Here are the density, mean nearest-neighbour distance, band gap and formation energy of 7 crystals that contain oxygen. None of these values is taken from experiment: each comes from my own SCAN calculation in VASP 6.6.1.

```
crystal    structure  density (g/cm³)  mean nearest-neighbour distance (Å)  band gap (eV)  formation energy (eV/atom)
In6MoO12         R-3            6.945                                2.018           2.66                       -1.91
Sr2ZrTiO6       P4mm            5.179                                2.122           2.33                       -3.57
SrZrAl2O6        R32            5.368                                1.955           3.96                       -3.39
In6TeO12         R-3            7.161                                2.023           1.79                       -1.75
MgBi2O6      P-42_1m            7.604                                2.061           0.00                       -1.24
NaTaO3           R3c            7.115                                2.003           3.61                       -2.92
Sc2O3           Pbcn            4.043                                2.070           4.14                       -3.87
```

The band gap and the formation energy tend to move in opposite directions: where the band gap is larger, the formation energy is mostly lower. Not every pair follows this. For NaTaO3 the band gap is 3.61 eV and for Sr2ZrTiO6 it is 2.33 eV, so NaTaO3 has the larger band gap, yet the formation energy of NaTaO3, -2.92 eV/atom, is higher than that of Sr2ZrTiO6, -3.57 eV/atom. Among these crystals, the band gap of Sc2O3 is largest, at 4.14 eV, while that of MgBi2O6 is smallest, at 0.00 eV.